This log entry collects the density of states near the Fermi level and work function of 9 films that contain hafnium, calculated at the PBEsol level in GPAW.

<table>
<tr><th>crystal</th><th>crystal structure</th><th>film</th><th>DOS within 0.2 eV of the Fermi level (states/eV per atom)</th><th>work function (eV)</th></tr>
<tr><td>HfTiN(100)</td><td>Pmn2_1</td><td>4.7 Å</td><td>1.00</td><td>3.54</td></tr>
<tr><td>HfTiN2(11-20)</td><td>P-6m2</td><td>9.1 Å</td><td>0.59</td><td>3.89</td></tr>
<tr><td>ZrHf2WC4(010)</td><td>C2/m</td><td>8.0 Å</td><td>0.31</td><td>3.50</td></tr>
<tr><td>Zr2HfN3(001)</td><td>I4/mmm</td><td>6.8 Å</td><td>0.33</td><td>2.15</td></tr>
<tr><td>HfTa2C3(001)</td><td>I4/mmm</td><td>13.5 Å</td><td>0.33</td><td>3.72</td></tr>
<tr><td>ZrHfC2(11-20)</td><td>R-3m</td><td>9.8 Å</td><td>0.34</td><td>3.44</td></tr>
<tr><td>HfGe2(001)</td><td>Cmcm</td><td>7.5 Å</td><td>0.36</td><td>4.23</td></tr>
<tr><td>HfNb2B6(11-20)</td><td>–</td><td>9 Å, Hf at the surface</td><td>0.14</td><td>4.49</td></tr>
<tr><td>HfSi2(100)</td><td>Cmcm</td><td>3.7 Å</td><td>0.80</td><td>4.49</td></tr>
</table>

Knowing the density of states near the Fermi level of a crystal here says little about its work function. Averaged over the 3 crystals that contain zirconium, the work function is 3.03 eV. The remaining crystals average 4.06 eV.